### Crystals of space group Pm-3m: calculated density and mean nearest-neighbour distance

We calculated the density and mean nearest-neighbour distance of 8 crystals of space group Pm-3m using vdW-DF-cx as implemented in SIESTA, and the results are collected in the following table. The column of mean atomic masses is derived from the formulas and is not a result of the calculations.

```
crystal,density (g/cm³),mean atomic mass (u),mean nearest-neighbour distance (Å)
CaMg3F8,3.27,22.1,2.205
Na4Br3F,2.97,43.8,2.904
Mg3ZnO4,4.32,25.3,2.134
Ba3PN,5.03,91.4,2.883
Ca3MgF8,3.21,24.7,2.270
Sc3CdC,4.67,51.9,2.446
Y3TlC,6.91,96.6,2.641
Sn,6.82,118.7,3.068
```

Among the crystals in the table, Y3TlC has the highest density (6.91 g/cm³), whereas Na4Br3F has the lowest (2.97 g/cm³). A higher mean atomic mass is mostly found in crystals whose density is also higher. This trend does not hold for every pair, however. Of CaMg3F8 and Na4Br3F, CaMg3F8 has the higher density (3.27 g/cm³ against 2.97 g/cm³), yet its mean atomic mass (22.1 u) is lower than that of Na4Br3F (43.8 u). The atoms of Na4Br3F take up more room than those of CaMg3F8 (24.50 Å³ against 11.22 Å³ per atom), and this outweighs their greater mass, so that Na4Br3F is the less dense of the two. For the 3 crystals that contain fluorine, the mean density amounts to 3.15 g/cm³, whereas the other crystals have a mean of 5.55 g/cm³.